**Crystals of four elements, formation energies**

I calculated the formation energies of 14 crystals of four elements with PBE+D3(BJ), using VASP, and collected the results in the table below. The mean atomic mass follows from the chemical formula alone, so it is not a computed result.

```
crystal           formation energy (eV/atom)  mean atomic mass (u)
Hf3TaSe5S3 (Pm)                       −1.315                 100.6
Nb3MoSe4S4 (Pm)                       −0.956                  68.2
TiReMo2S8 (Pmm2)                      −0.914                  56.9
TaNbSe3S (P3m1)                       −0.913                  90.5
ScBi2SbS6 (R3m)                       −0.799                  77.7
Hf2ReWSe8 (Pmm2)                      −0.749                 113.2
NaIn2CuI8 (P3m1)                      −0.673                 110.9
HfTiVTe6 (P3m1)                       −0.588                 115.9
Ga2In4Se3S3 (Cm)                      −0.510                  77.7
GaIn5Se5S (Cm)                        −0.499                  89.2
BiSb5Te6Se3 (Cm)                      −0.210                 121.4
AlBiAsP (P3m1)                        −0.045                  85.5
VSnBC (R3m)                            0.239                  48.1
VSnPbC (Pmm2)                          0.661                  97.2
```

The formation energy ranges from −1.315 eV/atom for Hf3TaSe5S3 up to 0.661 eV/atom for VSnPbC. I could not find a clear link between the mean atomic mass and the formation energy in these data. The 3 crystals that contain vanadium have a mean formation energy of 0.104 eV/atom, the others one of −0.689 eV/atom.